Surface energy and mean nearest-neighbour distance computed for films that contain selenium

For 16 films that contain selenium I have put together the surface energy and mean nearest-neighbour distance below. None of these numbers are measured. They come from PET-OMAD-S calculations run in UPET.

\begin{tabular}{lrrrr}
\hline
crystal & crystal structure & film & surface energy (J/m²) & mean nearest-neighbour distance (Å) \\
\hline
LaSe(110) & rock salt & 6.4 Å & 0.72 & 2.9702 \\
Pb4TeSeS2(11-20) & R3m & 8.8 Å & 0.32 & 2.8064 \\
Sn4PbSe5(100) & I4/mmm & 8.5 Å & 0.30 & 2.7975 \\
Pb5SeS4(100) & Immm & 4.3 Å & 0.27 & 2.7081 \\
In2Se3(0001) & R-3c & 12.6 Å & 0.07 & 2.6980 \\
TeSe(100) & C2 & 22.3 Å & 0.50 & 2.6618 \\
Hg2TeSe(11-20) & P3m1 & 6.6 Å & 0.14 & 2.6469 \\
ZrSiSe(100) & P4/nmm & 5.4 Å & 1.75 & 2.6284 \\
Sc2GeTe2Se2(100) & Imm2 & 5.7 Å & 0.19 & 2.6083 \\
HgSe(10-10) & wurtzite & 3.8 Å & 0.16 & 2.5686 \\
MgSe(110) & zinc blende & 8.4 Å & 0.47 & 2.5153 \\
Hg2SeS(010) & Cm & 6.4 Å & 0.18 & 2.4991 \\
Cd5Se2S3(11-20) & R3m & 8.5 Å & 0.37 & 2.4970 \\
AlTlSeS(11-20) & R3m & 5.5 Å & 0.30 & 2.4847 \\
Zn3TeSeS(100) & Imm2 & 6.1 Å & 0.39 & 2.3778 \\
BeCdTeSe(11-20) & P3m1 & 10.4 Å & 0.31 & 2.3441 \\
\hline
\end{tabular}

In this table the mean nearest-neighbour distance and the surface energy show no clear relation to each other. The surface energy is highest for ZrSiSe(100) (1.75 J/m²) and lowest for In2Se3(0001) (0.07 J/m²). A similar mean nearest-neighbour distance does not guarantee a similar surface energy. Hg2TeSe(11-20) and ZrSiSe(100) sit at 2.6469 Å and 2.6284 Å, yet their surface energy values are 0.14 J/m² and 1.75 J/m².